## Computed minimum direct gap and electron affinity for films that contain indium

I calculated the minimum direct gap and electron affinity of 6 films that contain indium with MS2 in VASP and list the results in the table below. All structures were relaxed with r2SCAN prior to the calculations reported here.

```
crystal          crystal structure    film  minimum direct gap (eV)  electron affinity (eV)
Al2InBP4(11-20)               P3m1   9.4 Å                     1.31                     3.9
InAgSe2(110)                 I-42d  13.1 Å                     1.05                     4.7
AlInAs2(11-20)                P3m1   8.3 Å                     1.77                     3.7
AlIn2SbAs2(010)               Imm2   8.6 Å                     0.95                     4.0
InSb(110)              zinc blende  11.5 Å                     0.72                     4.0
InN(110)               zinc blende  10.6 Å                     0.49                     4.8
```

A larger minimum direct gap mostly goes along with a smaller electron affinity in this set. Compare InAgSe2(110) and InSb(110). The minimum direct gap of InAgSe2(110) is larger (1.05 eV against 0.72 eV), but its electron affinity is larger (4.7 eV against 4.0 eV), contrary to the tendency.